Distance to the site's neighbours and substitution energy of point defects in crystals that contain tellurium

The following 12 point defects in crystals that contain tellurium are listed with their distance to the site's neighbours and substitution energy, as calculated in CP2K with LDA.

| crystal | crystal structure | defect | mean distance to neighbours (Å) | substitution energy (eV) |
|---|---|---|---|---|
| TiMoTe2S2 | P-6m2 | N-doped, cell of 24 atoms | 2.020 | 1.52 |
| Cd2TeSe | P3m1 | As-doped, cell of 36 atoms | 2.554 | 1.62 |
| HgZnTe2 | P3m1 | Sb-doped, cell of 36 atoms | 2.593 | 0.96 |
| Sn2TeS3 | R-3m | As-doped, cell of 24 atoms | 2.733 | 1.56 |
| AlAgTe2 | I-42d | Hg-doped, cell of 32 atoms | 2.775 | 1.39 |
| Te | C2 | As-doped, +1.5% biaxial strain in the (11-20) plane, cell of 24 atoms | 2.783 | 0.54 |
| ZrTeSe | P-6m2 | Sb-doped, cell of 24 atoms | 2.835 | 1.76 |
| GeSb2Te2S2 | R3m | Sn-doped, cell of 28 atoms | 2.931 | −0.29 |
| SnPbTeS | R3m | Bi-doped, cell of 28 atoms | 3.004 | 0.75 |
| Sn2TeS | R-3m | Bi-doped, cell of 28 atoms | 3.017 | 0.71 |
| Ge2As2Te5 | P-3m1 | Bi-doped, cell of 36 atoms | 3.054 | 0.28 |
| CdHg2Te3 | P3m1 | I-doped, cell of 24 atoms | 3.067 | −0.02 |

Distance to the site's neighbours ranges from 2.020 Å for N-doped TiMoTe2S2 to 3.067 Å for I-doped CdHg2Te3. As a tendency, distance to the site's neighbours is smaller in crystals whose substitution energy is higher. The tendency does not hold for Sb-doped ZrTeSe and Sb-doped HgZnTe2. Although the substitution energy of Sb-doped ZrTeSe (1.76 eV) is higher than that of Sb-doped HgZnTe2 (0.96 eV), its distance to the site's neighbours (2.835 Å) is larger than that of Sb-doped HgZnTe2 (2.593 Å). The same departure occurs for Bi-doped SnPbTeS relative to As-doped Te: with substitution energy at 0.75 eV against 0.54 eV, the distance to the site's neighbours of Bi-doped SnPbTeS is larger, at 3.004 Å against 2.783 Å. All defects are neutral, and their energies are for atom exchange with the pure elements.